## Volume per atom and density calculated for crystals that contain oxygen

The table below lists the volume per atom and density of 8 crystals that contain oxygen. All values were calculated with MACE-MPA-0 in MACE. It should be kept in mind that some of these crystals exist only on paper. Calculations like these cannot show whether they can be made.

| crystal | structure | volume per atom (Å³) | density (g/cm³) |
|---|---|---|---|
| MgZn3O4 | Pmm2 | 12.4 | 4.78 |
| CuO | P4_2/mmc | 11.2 | 5.90 |
| Ta2NbAsO10 | Pm | 13.8 | 5.91 |
| Al8C4S3O | R3m | 15.1 | 2.58 |
| ScTaO4 | P-4m2 | 10.8 | 7.45 |
| HgPb2TeO6 | Fm-3m | 15.1 | 9.23 |
| Ti2SiPbO6 | P4/mmm | 12.1 | 5.86 |
| CaLaRu2O6 | Fm-3m | 12.5 | 6.35 |

No consistent pattern links the volume per atom to the density here. The relation used here is simple. Density is the mean atomic mass divided by the volume per atom, and with u and Å³ as units the conversion factor to g/cm³ is 1.6605.